## Change in volume per atom and distance to the site's neighbours of lithium-doped crystals

Here we give the change in volume per atom and distance to the site's neighbours of 9 lithium-doped crystals. The values come from PBEsol calculations in the unnamed plane-wave code.

```
crystal	crystal structure	defect	change in volume (%)	mean distance to neighbours (Å)
SiSn6O8	F-43m	Li-doped, cell of 30 atoms	-3.8	1.872
In	I4/mmm	Li-doped, cell of 32 atoms	-1.2	3.235
SnSe	rock salt	Li-doped, cell of 32 atoms	-1.0	2.904
IrO2	P4_2/mnm	Li-doped, cell of 24 atoms	-1.0	2.004
Mo	bcc	Li-doped, cell of 32 atoms	-0.6	2.728
Ag	P6_3/mmc	Li-doped, cell of 36 atoms	-0.4	2.848
Zn2SeS	P3m1	Li-doped, cell of 36 atoms	-0.2	2.410
Co	hcp	Li-doped, cell of 36 atoms	0.0	2.464
MgSnO3	R-3	Li-doped, cell of 40 atoms	0.3	2.206
```

The distance to the site's neighbours ranges from 1.872 Å for Li-doped SiSn6O8 to 3.235 Å for Li-doped In. Knowing the distance to the site's neighbours of a crystal here does not tell us much about its change in volume per atom. Group the crystals that contain oxygen. There are 3 of them, with a mean distance to the site's neighbours of 2.027 Å. The others average 2.765 Å.